**Sheets that contain sulfur and their electron affinity, band gap and ionisation energy**

We calculated the electron affinity, band gap and ionisation energy of 7 sheets that contain sulfur with vdW-DF, using SIESTA 5.4.2. The results are given in the table. The crystal structures had been relaxed beforehand with PBE+D3(BJ).

| crystal | form | electron affinity (eV) | band gap (eV) | ionisation energy (eV) |
|---|---|---|---|---|
| LaBiS2O | single layer | 4.23 | 1.0 | 5.18 |
| W2Se3S | single layer | 3.79 | 1.7 | 5.53 |
| Mo2Se3S | 2 layers | 4.32 | 1.2 | 5.54 |
| WMoSe2S2 | single layer | 4.04 | 1.7 | 5.74 |
| MoSeS | single layer | 4.20 | 1.6 | 5.81 |
| Pd3P2S8 | 2 layers | 4.59 | 1.6 | 6.18 |
| ZrHfS4 | single layer | 5.24 | 1.2 | 6.39 |

The band gap tends to be smaller in crystals whose electron affinity is larger. The tendency does not hold for Pd3P2S8 and LaBiS2O. Although the electron affinity of Pd3P2S8 is larger (4.59 eV against 4.23 eV), its band gap is larger (1.6 eV against 1.0 eV). The electron affinity is largest for ZrHfS4 and smallest for W2Se3S.